Calculations with SevenNet-l3i5 in SevenNet provided the mean nearest-neighbour distance and surface energy of the 8 films that contain silicon in the table.

| crystal | crystal structure | film | mean nearest-neighbour distance (Å) | surface energy (J/m²) |
|---|---|---|---|---|
| Ni2SiGe(010) | P2_1/m | 5.1 Å | 2.255 | 1.3 |
| FePdSi4(11-20) | R-3m | 5.6 Å | 2.296 | 1.4 |
| ZrTiSi2(010) | Pmc2_1 | 15.4 Å | 2.540 | 2.0 |
| SiSn2C(11-20) | P3m1 | 5.9 Å | 2.298 | 0.7 |
| PtIrSi2(010) | P2_1/m | 3.6 Å | 2.360 | 1.1 |
| CoSi(001) | P2_13 | 6.6 Å | 2.305 | 1.6 |
| Ni2HgSi(110) | P4/mmm | 8.1 Å | 2.427 | 0.5 |
| TiSiO4(100) | Pmn2_1 | 8.5 Å | 1.745 | 1.3 |

Sorting the crystals by surface energy does not produce any clear ordering in mean nearest-neighbour distance. The largest mean nearest-neighbour distance in the table is found for ZrTiSi2(010), with 2.540 Å. The smallest mean nearest-neighbour distance is that of TiSiO4(100), with 1.745 Å.